## Calculated volume per atom and density of crystals that contain nickel

Calculations with PBEsol in the unnamed plane-wave code provided the volume per atom and density of 9 crystals that contain nickel, which are presented in the following table. Unlike the other columns, the mean atomic mass is not a result of the calculations but is obtained from the formula of each crystal.

| crystal | volume per atom (Å³) | density (g/cm³) | mean atomic mass (u) |
|---|---|---|---|
| Mg6CoNi2 (P2) | 16.6 | 3.6 | 36 |
| MgNi2Te3 (P6_322) | 20.1 | 7.2 | 87 |
| TlNi2S2 (I4/mmm) | 17.3 | 7.4 | 77 |
| Ga3In5Ni4 (P-43m) | 17.6 | 8.0 | 85 |
| Ni2SbAs (Cm) | 15.3 | 8.5 | 79 |
| MnFeNi6 (P4/mmm) | 10.7 | 9.0 | 58 |
| Fe3Co10Ni (P3m1) | 10.5 | 9.2 | 58 |
| CoNiCu4Ag2 (P4/mmm) | 12.5 | 9.8 | 73 |
| CoNi6Pt (Pmm2) | 11.1 | 11.4 | 76 |

CoNi6Pt shows the highest density in the set, 11.4 g/cm³, while the lowest density, 3.6 g/cm³, is found for Mg6CoNi2. The data suggest an inverse tendency: where the density is higher, the volume per atom is usually smaller. An exception is Ga3In5Ni4. Its density (8.0 g/cm³) is higher than that of Mg6CoNi2 (3.6 g/cm³), yet its volume per atom, 17.6 Å³, is larger than the 16.6 Å³ of Mg6CoNi2. The larger volume per atom of Ga3In5Ni4 is outweighed by the mass of its atoms, which average 85 u against 36 u for Mg6CoNi2. For this reason Ga3In5Ni4 is the denser crystal.